Computed mean nearest-neighbour distance, formation energy and band gap for a set of crystals that contain potassium

We compute the mean nearest-neighbour distance, formation energy and band gap of 9 crystals that contain potassium with TPSS, using VASP, and collect the results in the table below.

<table>
<tr><th>crystal</th><th>mean nearest-neighbour distance (Å)</th><th>formation energy (eV/atom)</th><th>band gap (eV)</th></tr>
<tr><td>KPb2 (cubic Laves)</td><td>3.567</td><td>-0.12</td><td>0.0</td></tr>
<tr><td>KSnSb (P6_3mc)</td><td>3.147</td><td>-0.36</td><td>0.4</td></tr>
<tr><td>KPbF3 (cubic perovskite)</td><td>2.613</td><td>-2.43</td><td>3.1</td></tr>
<tr><td>K2PtH6 (Fm-3m)</td><td>1.939</td><td>-0.35</td><td>4.4</td></tr>
<tr><td>KSbS2 (R-3m)</td><td>2.900</td><td>-0.72</td><td>1.0</td></tr>
<tr><td>KBi2 (cubic Laves)</td><td>3.579</td><td>-0.31</td><td>0.0</td></tr>
<tr><td>KNbCdWO6 (F-43m)</td><td>2.141</td><td>-1.96</td><td>0.0</td></tr>
<tr><td>KGaIn2 (F-43m)</td><td>3.258</td><td>0.05</td><td>0.0</td></tr>
<tr><td>KCdF3 (cubic perovskite)</td><td>2.409</td><td>-2.41</td><td>3.3</td></tr>
</table>

The band gap and the mean nearest-neighbour distance run in opposite directions: where the band gap is larger, the mean nearest-neighbour distance is usually smaller. Compared with KNbCdWO6, KSbS2 has a larger band gap (1.0 eV against 0.0 eV), yet a larger mean nearest-neighbour distance (2.900 Å against 2.141 Å), contrary to the trend.